# Computed mean nearest-neighbour distance and density of states near the Fermi level of crystals of two elements

This page collects 21 crystals of two elements together with their mean nearest-neighbour distance and density of states near the Fermi level, which we calculated with rMS-RPBEl using VASP 6.6.1.

\begin{tabular}{lrrr}
\hline
crystal & structure & mean nearest-neighbour distance (Å) & DOS within 0.2 eV of the Fermi level (states/eV per atom) \\
\hline
Sn3Sb & I-42d & 3.05 & 0.490 \\
CdTe & rock salt & 3.04 & 0.465 \\
TaAu & P4/mmm & 2.88 & 0.647 \\
Ag3Pt & I4/mmm & 2.85 & 0.300 \\
TaIr & P4/mmm & 2.79 & 0.713 \\
TaRh & P4/mmm & 2.78 & 0.742 \\
Ti3Mo2 & R-3m & 2.65 & 1.234 \\
IrSi & CsCl type & 2.58 & 1.138 \\
CoTe2 & CdI2 type & 2.53 & 0.428 \\
Al3Pt2 & P-3m1 & 2.53 & 0.174 \\
Al2Cu & I4/mcm & 2.53 & 0.344 \\
TiSi & Pnma & 2.48 & 0.290 \\
CoMo2 & I4/mcm & 2.48 & 1.021 \\
Pt2Si & I4/mmm & 2.46 & 0.248 \\
Cu2Ge & antifluorite & 2.44 & 0.374 \\
V2Co & I4/mcm & 2.41 & 1.123 \\
MnSi & CsCl type & 2.40 & 0.963 \\
CoSi & CsCl type & 2.40 & 0.569 \\
Nb2N & P-31m & 2.16 & 0.383 \\
Mo2N & P-31m & 2.07 & 0.602 \\
RuO2 & rutile & 1.95 & 0.505 \\
\hline
\end{tabular}

No clear trend links the mean nearest-neighbour distance to the density of states near the Fermi level in the data shown here.